Using Quantum ESPRESSO with WC, I obtained the mean nearest-neighbour distance and density of states near the Fermi level of 7 crystals of space group Pm-3m, listed in the table below.

| crystal | mean nearest-neighbour distance (Å) | DOS within 0.2 eV of the Fermi level (states/eV per atom) |
|---|---|---|
| Sc3GaO | 2.3303 | 0.58 |
| La3GaO | 2.6765 | 0.63 |
| Sb | 3.0730 | 0.50 |
| Hf3TaC4 | 2.2851 | 0.19 |
| Ti3AlSi | 2.4663 | 0.82 |
| PdCu3N | 2.0718 | 0.10 |
| Sc3SnC | 2.4285 | 0.49 |

Crystals with a larger mean nearest-neighbour distance tend to have a higher density of states near the Fermi level as well, although the trend is not without exceptions. This does not hold for Sb and Ti3AlSi. Although the mean nearest-neighbour distance of Sb is larger (3.0730 Å compared with 2.4663 Å), its density of states near the Fermi level of 0.50 states/eV per atom is lower than the 0.82 states/eV per atom of Ti3AlSi.